# Calculated ionisation energy and band gap of films that contain sodium

Calculated values of ionisation energy and band gap are given for 10 films that contain sodium. All calculations were carried out in GPAW 26.7.0 at the HSE06@PBE level. The crystal structures used here had previously been relaxed with PBEsol.

| crystal | crystal structure | film | ionisation energy (eV) | band gap (eV) |
|---|---|---|---|---|
| NaN3(100) | C2/m | 8.9 Å | 6.300 | 5.414 |
| NaLiY2Se4(010) | C2/m | 4.1 Å | 6.094 | 3.802 |
| Na2CdSnTe4(100) | I-42m | 4.1 Å | 5.953 | 2.063 |
| NaLiS2(010) | C2/m | 4.6 Å | 5.894 | 2.974 |
| NaGaTe2(101) | I4/mcm | 7.8 Å | 5.368 | 1.736 |
| Na2Li2TeSe(11-20) | R3m | 11.8 Å | 5.096 | 2.995 |
| NaLiSb2Se4(010) | Cm | 11.5 Å | 5.049 | 0.912 |
| NaBiS2(11-20) | R-3m | 6.0 Å | 4.840 | 1.012 |
| Na4HgP2(11-20) | R-3m | 9.9 Å | 3.949 | 1.464 |
| BaNaP(10-10) | P-62m | 20.4 Å | 2.764 | 1.171 |

The band gaps range from 0.912 eV for NaLiSb2Se4(010) to 5.414 eV for NaN3(100). In general, the band gap is larger where the ionisation energy is higher.

Compare Na2CdSnTe4(100) and Na2Li2TeSe(11-20): the ionisation energy is higher for Na2CdSnTe4(100) (5.953 eV against 5.096 eV), whereas the band gap of Na2CdSnTe4(100) is smaller (2.063 eV against 2.995 eV). This does not follow the tendency. Na2Li2TeSe(11-20) and NaLiSb2Se4(010) have nearly the same ionisation energy (5.096 eV and 5.049 eV) but clearly different band gaps (2.995 eV and 0.912 eV).